I calculated surface energy, mean nearest-neighbour distance and work function for 10 films that contain copper with PBEsol, using the unnamed plane-wave code. The results are collected in the table below.

| crystal | crystal structure | film | surface energy (J/m²) | mean nearest-neighbour distance (Å) | work function (eV) |
|---|---|---|---|---|---|
| TlCu2Te2(100) | I4/mmm | 7.8 Å | 0.37 | 2.669 | 4.928 |
| RbCuBr3(010) | Pbcn | 18.3 Å | 0.09 | 2.647 | 4.915 |
| NiCu(10-10) | R-3m | 5.0 Å | 2.36 | 2.405 | 4.834 |
| AlCo2Cu(001) | C2/c | 8.3 Å | 1.79 | 2.408 | 4.808 |
| Al2Co3Cu3(10-10) | R-3m | 4.7 Å | 1.93 | 2.383 | 4.774 |
| Al5Ni2Cu3(010) | Cm | 6.0 Å | 1.73 | 2.421 | 4.758 |
| CoCu2Ag(11-20) | P3m1 | 6.5 Å | 1.52 | 2.439 | 4.479 |
| AlCu3(010) | P2_1/m | 8.1 Å | 1.74 | 2.448 | 4.459 |
| CuAuSn2(11-20) | P-6m2 | 6.3 Å | 0.90 | 2.586 | 4.332 |
| AlCuAg(100) | Imm2 | 7.6 Å | 1.50 | 2.549 | 4.242 |

The largest mean nearest-neighbour distance in the table belongs to TlCu2Te2(100) (2.669 Å), the smallest to Al2Co3Cu3(10-10) (2.383 Å). In most cases a higher surface energy goes along with a smaller mean nearest-neighbour distance. TlCu2Te2(100) and RbCuBr3(010) are an exception. TlCu2Te2(100) has the higher surface energy (0.37 J/m² against 0.09 J/m²). Yet its mean nearest-neighbour distance is larger, at 2.669 Å against 2.647 Å.